## Crystals of space group R3m that contain carbon compared by mean nearest-neighbour distance and density of states near the Fermi level

Using VASP 6.6.1 with PBEsol, we calculated the mean nearest-neighbour distance and density of states near the Fermi level of 17 crystals of space group R3m that contain carbon. Here are the numbers. The mean atomic mass is not a calculated result. It follows directly from the formula.

```
crystal      mean atomic mass (u)  mean nearest-neighbour distance (Å)  DOS within 0.2 eV of the Fermi level (states/eV per atom)
Ge4Sn2Pb3C                  116.2                                 2.55                                                        0.2
HfNbSiC                      77.9                                 2.34                                                        0.6
GePb5C4                     115.7                                 2.33                                                        0.2
Zr2Hf2C3N                    73.7                                 2.28                                                        0.2
Zr3HfWC5                     69.6                                 2.27                                                        0.2
Si3Sn2Pb2C3                  77.2                                 2.27                                                        0.2
ZrHf2CN                      94.8                                 2.22                                                        0.7
HfNb2CrC4                    58.0                                 2.18                                                        0.5
SiSn2C                       69.4                                 2.15                                                        0.2
Mg2Cu2CO                     34.0                                 2.15                                                        0.2
ZrSi3Ge2C2                   43.1                                 2.14                                                        0.4
NbWC                         96.3                                 2.13                                                        0.6
CdSiTeC                      70.0                                 2.11                                                        0.2
SiGe2C                       46.3                                 2.10                                                        0.3
Si3C                         24.1                                 2.01                                                        0.2
NbVC2                        42.0                                 1.97                                                        0.6
Si2C3                        18.4                                 1.73                                                        0.1
```

Of all the crystals listed, Ge4Sn2Pb3C has the largest mean nearest-neighbour distance at 2.55 Å, while Si2C3 has the smallest at 1.73 Å. As a rule of thumb for this table, the larger the mean nearest-neighbour distance, the higher the mean atomic mass, although the trend is not strict. One exception is Zr3HfWC5 compared with NbWC: Zr3HfWC5 has the larger mean nearest-neighbour distance of the two (2.27 Å against 2.13 Å), yet its mean atomic mass is lower (69.6 u against 96.3 u). We see this again when comparing Mg2Cu2CO with CdSiTeC. The mean nearest-neighbour distance is 2.15 Å for Mg2Cu2CO and 2.11 Å for CdSiTeC, and the mean atomic mass is 34.0 u and 70.0 u respectively, so Mg2Cu2CO combines the larger mean nearest-neighbour distance with the lower mean atomic mass of the two. For ZrSi3Ge2C2 the mean nearest-neighbour distance is 2.14 Å and for NbWC it is 2.13 Å, which is nearly the same. The mean atomic masses differ clearly, though, at 43.1 u and 96.3 u.